The maximum atomic spin moment and change in volume per atom listed here for 9 point defects in crystals that contain nitrogen are calculated values. We obtained them with PBEsol in VASP 6.6.1.

| crystal | crystal structure | defect | max. spin moment of an atom (μB) | change in volume (%) |
|---|---|---|---|---|
| Ti3CrN4 | P4/mmm | P-doped, cell of 32 atoms | 2.245 | 4.0 |
| LiNO3 | R-3c | Co-doped, cell of 40 atoms | 1.966 | -0.9 |
| GaNO4 | I-4 | Ge-doped, cell of 24 atoms | 0.383 | 0.3 |
| Sn3N4 | P6_3/m | 6.25% C | 0.371 | 1.3 |
| Sc2Al3InN6 | P31m | Ge-doped, cell of 36 atoms | 0.269 | 4.4 |
| GaBN2 | P3m1 | Pb-doped, cell of 48 atoms | 0.268 | 2.6 |
| SiGeN2O | Cm | Ga-doped, cell of 30 atoms | 0.150 | 3.0 |
| AlN | wurtzite | Mg-doped, cell of 36 atoms | 0.136 | 1.3 |
| Si3N4 | I-43d | Al-doped, cell of 28 atoms | 0.064 | 1.5 |

- The largest change in volume per atom here is that of Ge-doped Sc2Al3InN6, 4.4 %, and the smallest is that of Co-doped LiNO3, -0.9 %.
- Knowing the maximum atomic spin moment of a crystal in this table tells you little about its change in volume per atom.
- On average, the change in volume per atom is 0.8 % for the 3 crystals that contain oxygen, and 2.5 % for the rest.